Table of formation energy, maximum atomic spin moment and lattice parameter a for crystals of space group P-31c

For 7 crystals of space group P-31c, the formation energy, maximum atomic spin moment and lattice parameter a were calculated with PBE+U in VASP and are given in the table.

```
crystal   formation energy (eV/atom)  max. spin moment of an atom (μB)  a (Å)
GaNiAgF6                       -2.30                               1.9  5.426
MgCdNiF6                       -2.89                               1.8  5.261
NaCaNiF6                       -2.96                               2.3  5.468
NaMnGaF6                       -2.98                               4.7  5.398
LiMgFeF6                       -3.18                               4.4  5.029
BaNaFeF6                       -3.31                               4.4  5.698
EuAlCuF6                       -3.34                               6.7  5.474
```

Most crystals with a larger maximum atomic spin moment show a lower formation energy. Compared with BaNaFeF6, NaMnGaF6 goes against the tendency. Its maximum atomic spin moment is larger (4.7 μB against 4.4 μB), but its formation energy is higher (-2.98 eV/atom against -3.31 eV/atom). The maximum atomic spin moment ranges from 1.8 μB for MgCdNiF6 to 6.7 μB for EuAlCuF6. Averaged over the 3 crystals that contain nickel, the maximum atomic spin moment is 2.0 μB. The remaining crystals average 5.1 μB.